Calculations with PBEsol+D3, carried out in SIESTA 5.4.2, provide the gap between filled and empty levels and maximum shift of a host atom of the 7 point defects in crystals that contain selenium listed below.

```
crystal	crystal structure	defect	gap between filled and empty levels (eV)	max. shift of a host atom (Å)
Se	P3_221	Cu interstitial, cell of 28 atoms	0.000	0.3
In2TeSe	P-3m1	In interstitial, cell of 33 atoms	0.000	0.4
Bi4Se3	R-3m	Se vacancy (6-fold site), cell of 27 atoms	0.000	0.1
Zn5Se4S	R3m	Zn vacancy (site 5 of 5), cell of 29 atoms	0.000	0.3
GeSnSe4	I-4	Sn vacancy, +0.8% biaxial strain in the (001) plane, cell of 29 atoms	0.566	1.6
Cd3SeS2	P3m1	S vacancy (site 1 of 4), cell of 35 atoms	0.883	0.8
GaSe	–	Se vacancy, sheet, cell of 35 atoms	0.953	0.4
```

At 1.6 Å, the maximum shift of a host atom of the Sn vacancy in GeSnSe4 is the largest in this set. That of the Se vacancy in Bi4Se3, at 0.1 Å, is the smallest. A tendency is apparent: where the gap between filled and empty levels is larger, the maximum shift of a host atom is usually larger as well. This does not hold for the Se vacancy in GaSe and the Sn vacancy in GeSnSe4. The gap between filled and empty levels is 0.953 eV for the Se vacancy in GaSe and 0.566 eV for the Sn vacancy in GeSnSe4, whereas the maximum shift of a host atom is 0.4 Å for the Se vacancy in GaSe and 1.6 Å for the Sn vacancy in GeSnSe4, so that the maximum shift of a host atom of the Se vacancy in GaSe is smaller.